### Computed volume per atom, band gap and effective hole mass for crystals of space group I-42m

The table lists the volume per atom, band gap and effective hole mass of 8 crystals of space group I-42m, calculated with PBE in CP2K 2026.2.

| crystal | volume per atom (Å³) | band gap (eV) | hole mass (mₑ) |
|---|---|---|---|
| Al4As3P | 22.95 | 1.57 | 0.26 |
| HfCu2HgS4 | 21.71 | 0.51 | 1.13 |
| Hf3SnO8 | 11.33 | 3.61 | 1.54 |
| Al4SbAs3 | 25.23 | 1.21 | 0.20 |
| MgZn3Se4 | 24.71 | 1.38 | 0.27 |
| Ga4As3P | 23.12 | 0.40 | 0.07 |
| Hf3SnS8 | 20.87 | 0.97 | 0.60 |
| ZrZnCu2S4 | 20.38 | 1.01 | 1.98 |

Crystals with a larger volume per atom mostly had a smaller effective hole mass. HfCu2HgS4 and Hf3SnS8 went against this tendency. HfCu2HgS4 had the larger volume per atom (21.71 Å³ against 20.87 Å³), yet its effective hole mass (1.13 mₑ) was larger than that of Hf3SnS8 (0.60 mₑ). Across the table, the volume per atom ranged from 11.33 Å³ for Hf3SnO8 to 25.23 Å³ for Al4SbAs3.

The densities here were likely slightly low, since PBE usually overestimates volumes a little.